Calculated Young's modulus, bulk modulus and minimum optical phonon frequency of crystals of space group Cmmm

The Young's modulus, bulk modulus and minimum optical phonon frequency of 18 crystals of space group Cmmm were computed with MACE-MPA-0. MACE was used for all runs, and the table shows the results.

| crystal | Young's modulus (GPa) | bulk modulus (GPa) | min. optical phonon at Γ (cm⁻¹) |
|---|---|---|---|
| HfSiSn2O8 | 271 | 196 | 114.75 |
| TaW3Si8 | 445 | 274 | 112.29 |
| MnFe3Co2 | 219 | 164 | 108.25 |
| CoW7 | 301 | 306 | 98.10 |
| CoNiCu2 | 178 | 158 | 93.91 |
| MnPt5 | 208 | 233 | 85.61 |
| TaAlCo | 138 | 174 | 84.93 |
| Sn3PbO8 | 196 | 159 | 84.77 |
| TaW5 | 354 | 348 | 63.46 |
| Zr2InCuAu | 89 | 101 | 58.56 |
| HfTaCo4Ge4 | 153 | 192 | -45.05 |
| NbFeO4 | 225 | 197 | -105.00 |
| YTaO4 | 197 | 171 | -112.27 |
| HfTa3O8 | 206 | 299 | -172.84 |
| LuNbO4 | 203 | 172 | -190.08 |
| NbAsO4 | 167 | 137 | -223.60 |
| ZrFeH2 | 141 | 167 | -224.85 |
| ZrTiS2O2 | 122 | 105 | -265.47 |

Crystals with a higher Young's modulus mostly have a higher bulk modulus as well. MnFe3Co2 and HfTaCo4Ge4 break the tendency. With 219 GPa, MnFe3Co2 has a higher Young's modulus than HfTaCo4Ge4, which has 153 GPa. Yet the bulk modulus of MnFe3Co2, 164 GPa, is lower than that of HfTaCo4Ge4, 192 GPa. The highest Young's modulus belongs to TaW3Si8, at 445 GPa. The lowest belongs to Zr2InCuAu, at 89 GPa. Negative entries in the phonon table mark imaginary frequencies. Where one appears, the structure is not stable in this form.